Calculated minimum direct gaps for crystals of space group P3m1

Entries: 9 crystals of space group P3m1. Columns: minimum direct gaps, as calculated with r2SCAN in VASP. Relaxation was done separately, with rVV10, ahead of these calculations. Only the mean atomic mass is not computed here. It is derived from the formula.

```
crystal	minimum direct gap (eV)	mean atomic mass (u)
PtSO	1.35	81
ScGe2SbS5	0.97	52
WMoSeS3	0.95	76
WMo3Te4Se4	0.94	108
ScGe2SbSe5	0.78	79
WMo3Se6S2	0.76	84
In3GeSbSe7	0.74	91
WMoTe3S	0.69	116
GeBi3SbTe7	0.56	143
```

The minimum direct gap is largest for PtSO and smallest for GeBi3SbTe7, at 1.35 eV and 0.56 eV. In most cases a larger minimum direct gap comes with a lower mean atomic mass. The comparison between PtSO and WMoSeS3 breaks the pattern. The minimum direct gap is 1.35 eV for PtSO and 0.95 eV for WMoSeS3, but the mean atomic mass of PtSO, 81 u, is higher than the 76 u found for WMoSeS3.